We calculated the minimum direct gaps of 9 crystals of three elements. The method was LDA, and the program was SIESTA. The results are in the table. A prior relaxation with rev-vdW-DF2 supplied the crystal structures. The mean atomic mass was not a result of the calculations. It followed from the formula.

\begin{tabular}{lrr}
\hline
crystal & minimum direct gap (eV) & mean atomic mass (u) \\
\hline
Ge2Bi2Te5 (R3m) & 0.35 & 133.47 \\
In2PCl (P-6m2) & 0.48 & 74.02 \\
GeBi2Te4 (R-3m) & 0.52 & 143.00 \\
Ge2SeS (Pmc2\_1) & 1.03 & 64.07 \\
WTeSe (Imm2) & 1.03 & 130.14 \\
WMo3O8 (P-6m2) & 1.29 & 49.97 \\
MgPbO2 (P4mm) & 1.45 & 65.88 \\
ScB7N8 (Amm2) & 1.74 & 14.54 \\
AlBN2 (C2/m) & 3.14 & 16.45 \\
\hline
\end{tabular}

Mean atomic mass and minimum direct gap tended to move in opposite directions. A higher mean atomic mass usually came with a smaller minimum direct gap. GeBi2Te4 went against this. Its mean atomic mass was higher than that of Ge2Bi2Te5 (143.00 u against 133.47 u). Yet its minimum direct gap was larger: 0.52 eV against 0.35 eV. Among the crystals that contain tellurium, 3 in all, the minimum direct gap averaged 0.63 eV. The remaining crystals averaged 1.52 eV. AlBN2 had the largest minimum direct gap in the table, 3.14 eV. Ge2Bi2Te5 had the smallest, 0.35 eV.